# Density of states near the Fermi level and Fermi velocity of crystals that contain silicon

For this exercise I calculated the density of states near the Fermi level and Fermi velocity of 10 crystals that contain silicon with vdW-DF2, running SIESTA, and collected the results in the table below. For the structures themselves I relied on a prior relaxation with PBEsol. Unlike the other columns, the mean atomic mass needs no calculation beyond the formula.

```
crystal	DOS within 0.2 eV of the Fermi level (states/eV per atom)	mean Fermi velocity (×10⁵ m/s)	mean atomic mass (u)
NiSi2 (fluorite)	0.280	7.06	38.29
NiSi (Pmmn)	0.270	5.87	43.39
NiPtSi (half-Heusler)	0.512	5.72	93.95
NiPtSi2 (P4mm)	0.253	5.70	77.49
MnCo2Si (Heusler)	0.286	5.44	50.22
WSiGe (I4mm)	0.170	4.84	94.85
ZrNbSiC (R3m)	0.672	3.57	56.06
NbVSiC (R3m)	0.908	3.44	45.99
Fe3Si (Fm-3m)	0.683	2.77	48.91
NbCrSiC (R3m)	0.788	2.64	46.25
```

In most cases, the crystals whose density of states near the Fermi level is higher are those whose Fermi velocity is lower. Compare NiSi2 with WSiGe: with density of states near the Fermi level values of 0.280 states/eV per atom and 0.170 states/eV per atom, the density of states near the Fermi level of NiSi2 is higher. Its Fermi velocity, however, is higher, at 7.06 ×10⁵ m/s against 4.84 ×10⁵ m/s. The 4 crystals that contain nickel have a mean Fermi velocity of 6.09 ×10⁵ m/s. For the others the mean is 3.78 ×10⁵ m/s.